The mean nearest-neighbour distance and density of 18 crystals of space group P-3m1 that contain nitrogen in this table come from r2SCAN calculations in the unnamed code. The atomic mass column is taken from the chemical formula alone.

```
crystal	mean nearest-neighbour distance (Å)	mean atomic mass (u)	density (g/cm³)
HfTaN2	2.2462	97	14.18
Hf2CN	2.2884	96	13.15
Hf8Mo4CN3	2.4238	117	12.43
HfTiTaN3	2.1822	75	11.75
HfMoN2	2.2263	76	11.51
ZrHf2C2N	2.2874	81	10.84
VMo3N4	2.1308	49	8.48
CrMoN2	2.0623	44	8.10
ZrMoN2	2.2236	54	8.06
Nb4CN3	2.1915	53	7.99
TiMo2N3	2.1453	47	7.92
Zr3Mo3C2N4	2.2450	53	7.63
Zr2NbN3	2.2545	53	7.58
LaGa2N3	2.2535	53	7.30
Zr3C2N	2.3161	52	6.76
Al2InN3	2.0962	35	6.02
Li2SnN2	2.0949	32	5.34
CaMg2N2	2.2116	23	2.97
```

A higher density is mostly found in crystals whose mean atomic mass is higher. The trend fails for LaGa2N3 against CrMoN2. Mean atomic mass: 53 u and 44 u. Density: 7.30 g/cm³ and 8.10 g/cm³. So LaGa2N3 has the higher mean atomic mass, yet its density is lower. Density is mean atomic mass over volume per atom. For LaGa2N3 the mass is larger, but the volume, 12.2 Å³ against 9.0 Å³ for CrMoN2, is larger still. So LaGa2N3 is less dense. Zr3Mo3C2N4 and VMo3N4 likewise go against the tendency. The mean atomic mass of Zr3Mo3C2N4 is higher (53 u against 49 u), and still its density is lower (7.63 g/cm³ against 8.48 g/cm³). More room per atom explains why Zr3Mo3C2N4 is less dense than VMo3N4 even with heavier atoms: the volume per atom is 11.6 Å³ for Zr3Mo3C2N4 and 9.7 Å³ for VMo3N4. Density ranges from 2.97 g/cm³ for CaMg2N2 to 14.18 g/cm³ for HfTaN2.